Here are 11 point defects in crystals that contain iron. For each I give the density of states near the Fermi level and maximum atomic spin moment as I calculated them at the PBE level with SIESTA 5.4.2. Before these calculations I had relaxed the crystal structures with PBEsol.

\begin{tabular}{lrrrr}
\hline
crystal & crystal structure & defect & DOS within 0.4 eV of the Fermi level (states/eV per atom) & max. spin moment of an atom (μB) \\
\hline
FePd & R-3m & 6.25\% Ni & 0.90 & 2.909 \\
FeCoNi & I4mm & 20\% Zn & 1.05 & 2.568 \\
Fe4N & Pm-3m & 12.5\% O & 0.94 & 2.908 \\
MnFe3Ni12 & P4/mmm & 8.33\% Co & 0.84 & 3.070 \\
FeNiB2 & P2\_1/m & B vacancy (site 2 of 2), cell of 31 atoms & 0.50 & 1.148 \\
ZrFe2 & cubic Laves & Cu-doped, cell of 24 atoms & 0.90 & 1.743 \\
Li2FeCl4 & Cmmm & Fe-on-Li antisite, cell of 28 atoms & 0.40 & 3.467 \\
Fe3O4 & Fd-3m & Al-doped, cell of 28 atoms & 0.55 & 3.945 \\
Fe6PdPt & P4/mmm & 16.7\% Ru & 1.17 & 2.736 \\
Fe2Co3Ni3 & P-4m2 & 8.33\% Al & 0.82 & 2.757 \\
Fe3N & P6\_322 & 25\% C & 0.79 & 2.070 \\
\hline
\end{tabular}

There is no pattern I can make out linking density of states near the Fermi level to maximum atomic spin moment for these crystals. Of all the crystals here, Al-doped Fe3O4 has the largest maximum atomic spin moment, 3.945 μB, and the B vacancy in FeNiB2 the smallest maximum atomic spin moment, 1.148 μB.